Calculated values of volume per atom and formation energy follow for 11 crystals that contain palladium. Method: PBEsol. Program: VASP 6.6.1.

| crystal | structure | volume per atom (Å³) | formation energy (eV/atom) |
|---|---|---|---|
| CoNi2PdSi8 | Pmm2 | 13.488 | −0.4552 |
| PdRu3 | Imm2 | 13.599 | 0.1681 |
| MnNi2Pd | R3m | 11.761 | 0.1183 |
| Rb4PdPt | R-3m | 40.398 | 0.1799 |
| MnFeNi3Pd3 | P4mm | 12.503 | −0.0937 |
| TiPd5 | F-43m | 15.367 | −0.1804 |
| Co3Pd2MoSi3 | Amm2 | 12.261 | −0.5195 |
| Pd2Ge | P6_3/mmc | 14.609 | −0.4392 |
| LaPd2P2 | I4/mmm | 17.084 | −1.0794 |
| CoNi2Pd | P-6m2 | 11.641 | 0.0673 |
| Ti2PdPtSi4 | Pm | 15.155 | −0.5764 |

Knowing the volume per atom of a crystal in this table says little about its formation energy. Of the crystals listed, Rb4PdPt has the highest formation energy (0.1799 eV/atom). The lowest belongs to LaPd2P2 (−1.0794 eV/atom).